Calculated outward shift of the neighbours and maximum shift of a host atom for boron vacancies

The table below gives outward shift of the neighbours and maximum shift of a host atom for 7 boron vacancies, all calculated with MACE-MPA-0 using MACE.

| crystal | crystal structure | defect | mean outward shift of neighbours (Å) | max. shift of a host atom (Å) |
|---|---|---|---|---|
| CoNiB | Fmmm | B vacancy, −2.4% biaxial strain in the (100) plane, cell of 23 atoms | -0.02 | 0.03 |
| TaB2 | P6/mmm | B vacancy, +0.75% biaxial strain in the (0001) plane, cell of 23 atoms | 0.01 | 0.05 |
| LaPbB12 | P4/mmm | B vacancy (site 2 of 3), cell of 27 atoms | 0.04 | 0.10 |
| B4C | R-3m | B vacancy (next to 5 B and 1 C), cell of 29 atoms | 0.06 | 0.30 |
| BN | wurtzite | B vacancy, +1.5% biaxial strain in the (0001) plane, cell of 47 atoms | 0.16 | 0.19 |
| Al2BP3 | P3m1 | B vacancy, cell of 23 atoms | 0.28 | 0.79 |
| B2PN | P3m1 | B vacancy (3-fold site), cell of 35 atoms | 0.37 | 0.37 |

Of all entries, the B vacancy in B2PN has the largest outward shift of the neighbours, at 0.37 Å, and the B vacancy in CoNiB has the smallest, at -0.02 Å. Where the maximum shift of a host atom is larger, the outward shift of the neighbours is usually larger too. One case against the trend: for the B vacancy in B4C the maximum shift of a host atom is 0.30 Å and the outward shift of the neighbours is 0.06 Å, for the B vacancy in BN the maximum shift of a host atom is 0.19 Å and the outward shift of the neighbours is 0.16 Å. The larger maximum shift of a host atom here comes with the smaller outward shift of the neighbours.